Calculations with PET-OMat-S in UPET gave the bulk modulus and Poisson's ratio listed here for 10 crystals of three elements.

| crystal | structure | bulk modulus (GPa) | Poisson's ratio |
|---|---|---|---|
| InPtSn | P4/mmm | 88.0 | 0.39 |
| CoNiCu2 | Pmm2 | 171.0 | 0.33 |
| Li2AlAg | Heusler | 42.0 | 0.34 |
| SrMgGe | P-6m2 | 31.8 | 0.26 |
| CoPdGe2 | P2_1/c | 138.1 | 0.31 |
| Ta4Co7Ag | C2/m | 202.5 | 0.29 |
| TaGaC2 | P6_3mc | 151.9 | 0.33 |
| Li6CoSn2 | P-62m | 31.8 | 0.27 |
| VWO5 | Pmm2 | 157.1 | 0.31 |
| Nb2AsP | Imm2 | 171.7 | 0.27 |

The highest Poisson's ratio in the table belongs to InPtSn, at 0.39, and the lowest to SrMgGe, at 0.26. Within this table, the Poisson's ratio does not follow the bulk modulus in any clear way.